For 7 films with (001) faces, the density of states near the Fermi level and work function were obtained from revPBE calculations carried out with Quantum ESPRESSO 7.5, and the results are collected in the following table. All calculations start from geometries that had been relaxed with PBE.

```
crystal        crystal structure                     film  DOS within 0.2 eV of the Fermi level (states/eV per atom)  work function (eV)
HfN(001)               rock salt                   11.3 Å                                                       0.32                2.15
Zr2HfCN2(001)               Immm                    9.8 Å                                                       0.40                2.38
TaC(001)               rock salt                    9.0 Å                                                       0.32                3.33
W2MoSi6(001)                C2/m                    8.9 Å                                                       0.49                3.97
IrRu(001)                   Pmmn                   19.0 Å                                                       1.22                4.63
Pd(001)                        –  14 Å, Pd at the surface                                                       2.25                4.92
Pd5Pt2(001)                    –  14 Å, Pt at the surface                                                       2.20                5.55
```

A higher density of states near the Fermi level is usually accompanied by a larger work function in this table. An exception is Zr2HfCN2(001) compared with TaC(001). Its density of states near the Fermi level is higher: 0.40 states/eV per atom versus 0.32 states/eV per atom. Its work function is smaller: 2.38 eV versus 3.33 eV.